### Project table of crystals that contain aluminium with volume per atom, Young's modulus and bulk modulus

For this entry we calculated the volume per atom, Young's modulus and bulk modulus of 16 crystals that contain aluminium, using PET-OMat-S as implemented in UPET. Unlike the other columns, the mean atomic mass is simply worked out from the formula.

```
crystal      structure  volume per atom (Å³)  mean atomic mass (u)  Young's modulus (GPa)  bulk modulus (GPa)
AlB3N4            Amm2                 7.136                    14                  504.1              295.94
Al3CoIr4          P3m1                13.939                   114                  291.1              219.34
Al2GaB2N5          R3m                 9.010                    22                  283.5              222.87
Al3CoRu2          Pmmm                12.991                    57                  262.9              186.66
Al2GaIn2N5          C2                12.798                    42                  219.4              153.75
TiNb2Al8          C2/m                16.192                    41                  196.7              118.37
Al3CdNi12       P4/mmm                11.662                    56                  189.4              173.13
TaAl2             Cmmm                16.230                    78                  183.6              132.15
Al2CoNi         P4/mmm                11.845                    43                  176.5              162.70
TaNbAlMo3         Cmm2                16.462                    98                  163.0              196.34
NbAlCoNi          Pmmm                13.387                    59                  146.8              175.59
Al2NiPt        Heusler                13.464                    77                  117.7              171.00
LaAlGa           P-6m2                24.652                    79                  115.5               63.13
AlGa2As3          Imm2                23.723                    65                   97.1               61.82
Al3SbAsP        C222_1                24.629                    51                   90.4               64.19
Al2NiCu2Ag3       Amm2                14.615                    70                   77.3              116.73
```

On the whole, the Young's modulus goes up as the bulk modulus goes up. Expect some exceptions. An exception to watch for is TaNbAlMo3. Its bulk modulus of 196.34 GPa is above the 153.75 GPa of Al2GaIn2N5, and still its Young's modulus (163.0 GPa) is lower than that of Al2GaIn2N5 (219.4 GPa). We see the same kind of break with NbAlCoNi and TiNb2Al8 too. For bulk modulus, NbAlCoNi has 175.59 GPa and TiNb2Al8 has 118.37 GPa, so the bulk modulus of NbAlCoNi is higher. For Young's modulus, however, NbAlCoNi has 146.8 GPa and TiNb2Al8 has 196.7 GPa, which means the Young's modulus of NbAlCoNi is lower. The Young's modulus ranges from 77.3 GPa for Al2NiCu2Ag3 up to 504.1 GPa for AlB3N4. The mean Young's modulus is 335.7 GPa among the 3 crystals that contain nitrogen and 162.2 GPa among the rest.